## Films that contain sulfur and their ionisation energy, electron affinity and minimum direct gap

The table lists the ionisation energy, electron affinity and minimum direct gap of 6 films that contain sulfur, calculated with PBEsol in SIESTA 5.4.2. Before these calculations, the structures were relaxed with LDA, which is a different method.

```
crystal       crystal structure    film  ionisation energy (eV)  electron affinity (eV)  minimum direct gap (eV)
MgZn2S3(010)                 Cc  17.2 Å                   5.913                     3.0                      2.9
Zn3SeS2(100)               Imm2   7.6 Å                   5.978                     3.2                      2.8
MgS(10-10)               P6_3mc  10.3 Å                   5.949                     3.3                      2.7
Pb2SeS(010)                C2/m   8.4 Å                   4.506                     3.4                      1.2
ZrSnS4(110)                Imma   5.1 Å                   5.790                     4.9                      1.0
Au4S3O3(100)                 C2  17.1 Å                   5.781                     5.6                      0.3
```

A larger electron affinity generally goes with a lower ionisation energy, although not in every case. The tendency does not hold for Zn3SeS2(100) and MgZn2S3(010). Although Zn3SeS2(100) has a larger electron affinity, 3.2 eV compared with 3.0 eV, its ionisation energy of 5.978 eV is higher than the 5.913 eV of MgZn2S3(010). Of all crystals listed, Zn3SeS2(100) has the highest ionisation energy (5.978 eV), while Pb2SeS(010) has the lowest ionisation energy (4.506 eV).